## Crystals that contain chlorine: volume per atom, band gap and formation energy

The calculations cover 20 crystals that contain chlorine. They were run with LDA in CP2K. The table collects the resulting volume per atom, band gap and formation energy. The mean atomic mass follows from the formula, not from the calculations.

| crystal | volume per atom (Å³) | band gap (eV) | mean atomic mass (u) | formation energy (eV/atom) |
|---|---|---|---|---|
| PN2Cl (P3m1) | 10.77 | 0.000 | 24 | 0.34 |
| Sb2PCl (P3m1) | 24.59 | 0.000 | 77 | -0.14 |
| GaCuAsCl (R3m) | 17.22 | 0.000 | 61 | -0.18 |
| CuBiAsCl (P3m1) | 25.90 | 0.599 | 96 | -0.25 |
| CuCl2 (fluorite) | 17.84 | 0.000 | 45 | -0.30 |
| CuCl (wurtzite) | 17.95 | 0.524 | 49 | -0.56 |
| ZnTeCl (Pmma) | 25.95 | 0.000 | 76 | -0.69 |
| Ti2As3P2Cl3 (Cm) | 19.76 | 0.000 | 49 | -0.69 |
| Mg2AsCl (R3m) | 25.91 | 0.000 | 40 | -0.86 |
| ZnSCl (P2_1/m) | 18.05 | 0.000 | 44 | -0.86 |
| Rb2AgSbCl6 (Fm-3m) | 27.90 | 0.851 | 61 | -1.43 |
| Cs2Ge2Br3Cl3 (P-4m2) | 29.33 | 0.247 | 76 | -1.49 |
| Cs2AgSbCl6 (Fm-3m) | 28.36 | 0.874 | 71 | -1.50 |
| Cs2Ga2Br3Cl3 (Fmm2) | 28.57 | 0.603 | 75 | -1.59 |
| Ca2SbCl (P3m1) | 31.79 | 1.197 | 59 | -1.61 |
| MgCdCl4 (P2/c) | 22.22 | 3.641 | 46 | -1.64 |
| Ca2PCl (P3m1) | 26.96 | 1.787 | 37 | -1.77 |
| Ca2AsCl (P3m1) | 28.19 | 1.595 | 48 | -1.78 |
| Mg2ZnCl6 (C2/m) | 20.55 | 4.426 | 36 | -1.78 |
| Rb2Ca2BrCl5 (Cmmm) | 29.63 | 4.527 | 51 | -2.44 |

Look at the band gap and the formation energy side by side. Where the band gap is larger, the formation energy is mostly lower. Compare CuBiAsCl with Mg2AsCl. The band gap of CuBiAsCl is larger, 0.599 eV against 0.000 eV. But the formation energy of CuBiAsCl is higher, -0.25 eV/atom against -0.86 eV/atom. Split the table into two groups. The 3 crystals that contain magnesium average 2.689 eV in band gap. The rest average 0.753 eV. Volumes from LDA tend to be slightly too small. As a result, densities tend to be slightly too high.